## Density of states near the Fermi level and formation energy of crystals of three elements

We calculated the density of states near the Fermi level and formation energy of 12 crystals of three elements with PBE, using VASP 6.6.1, and collected the results in the table below.

```
crystal       structure  DOS within 0.2 eV of the Fermi level (states/eV per atom)  formation energy (eV/atom)
Ta3W2C5          I4/mmm                                                      0.346                      −0.295
ZnNi2Re            Pmmm                                                      0.809                      −0.009
SrVS3          P6_3/mmc                                                      0.716                      −1.270
NbWSi2           Pmc2_1                                                      0.692                      −0.270
LaZr3Si4             Pm                                                      0.460                      −0.769
Cs2Ba3Sr3           R3m                                                      1.668                       0.151
NbRuN            P4/nmm                                                      0.773                       0.144
Hf3V2N5            R-3m                                                      0.510                      −1.398
AlInPd     half-Heusler                                                      0.386                      −0.430
NiAg5Sn2             Pm                                                      0.396                       0.022
Cu3Au3Sn2          R-3m                                                      0.267                       0.031
MnNiP             P-62m                                                      0.644                      −0.569
```

There is no obvious link between the formation energy and the density of states near the Fermi level here.